The following table covers 8 crystals of space group P4/mmm that contain sulfur. Their formation energy and longitudinal speed of sound are not measured values but results of PET-MAD-S 1.6 calculations that I carried out with UPET. Not all of these crystals are necessarily possible to make, and calculations of this kind do not settle the question. Some exist only on paper.

```
crystal    formation energy (eV/atom)  longitudinal speed of sound (km/s)
HgSnTeS                        -0.139                                3.29
Sn3PbSeS3                      -0.477                                3.92
MgZn3Sb2S                      -0.055                                4.04
GeSnSeS                        -0.255                                4.19
LaSc2S4I                       -2.079                                4.36
LaSc2S4Br                      -2.163                                4.94
LaSc2S4Cl                      -2.229                                5.27
CaMgS2                         -2.024                                7.06
```

The formation energy ranges from -2.229 eV/atom for LaSc2S4Cl to -0.055 eV/atom for MgZn3Sb2S. The table shows a general trend of lower formation energies in crystals with higher longitudinal speeds of sound.

CaMgS2 does not fit this tendency: its longitudinal speed of sound is higher than that of LaSc2S4Br (7.06 km/s against 4.94 km/s), yet its formation energy is higher (-2.024 eV/atom against -2.163 eV/atom). For LaSc2S4Cl -2.229 eV/atom, LaSc2S4Br -2.163 eV/atom, LaSc2S4I -2.079 eV/atom, which varies only one element down a group of the periodic table, the formation energy rises from each member to the next.